Results for crystals of space group P3m1: formation energy, effective electron mass and density

For 14 crystals of space group P3m1, the formation energy, effective electron mass and density were calculated with r2SCAN using VASP 6.6.1, and the results are given below.

| crystal | formation energy (eV/atom) | electron mass (mₑ) | density (g/cm³) |
|---|---|---|---|
| YScBi2O6 | −2.47 | 0.526 | 7.8 |
| Pb2SbCl | −0.49 | 0.355 | 6.5 |
| Cd3Hg3SeS5 | −0.49 | 0.055 | 6.2 |
| HgPb3S4 | −0.39 | 0.204 | 6.1 |
| LaScAlN3 | −1.44 | 0.328 | 5.6 |
| Zn3Cd3Te5S | −0.57 | 0.130 | 5.5 |
| Ga3AlN4 | −0.93 | 0.216 | 5.4 |
| Zn4SiGeO8 | −1.91 | 0.308 | 5.3 |
| Mg4ZnHgAs4 | −0.51 | 0.211 | 5.3 |
| SiGe11 | 0.00 | 0.042 | 5.1 |
| NaBiTeSe | −0.55 | 0.506 | 4.9 |
| Mg3Zn2CdO6 | −2.18 | 0.326 | 4.6 |
| K3NaTeSeO8 | −1.56 | 0.655 | 3.4 |
| Mg3ZnS4 | −1.48 | 0.256 | 2.5 |

No clear relation between density and formation energy was seen in this table. The mean density was 4.1 g/cm³ for the 3 crystals that contain magnesium, and 5.6 g/cm³ for the rest.